The band gap and volume per atom of crystals of space group R-3m that contain sulfur

The table below lists the band gap and volume per atom of 11 crystals of space group R-3m that contain sulfur, as calculated with rVV10 in the unnamed code.

| crystal | band gap (eV) | volume per atom (Å³) |
|---|---|---|
| GeSb2S4 | 0.0 | 23.4 |
| PbS2 | 0.0 | 24.4 |
| MnS2 | 0.0 | 19.9 |
| Sb2P2S3 | 0.0 | 22.2 |
| GaS | 1.0 | 22.5 |
| AlSiS | 1.1 | 21.9 |
| PbBi2Te2S2 | 0.3 | 31.3 |
| Bi8S9 | 0.0 | 27.9 |
| Hg2SeS | 0.0 | 23.5 |
| TiS2 | 0.0 | 21.2 |
| InS | 0.3 | 27.5 |

No crystal in the table exceeded PbBi2Te2S2 in volume per atom (31.3 Å³), and none fell below MnS2 (19.9 Å³). The band gap and the volume per atom did not appear to be related in any clear way for these crystals.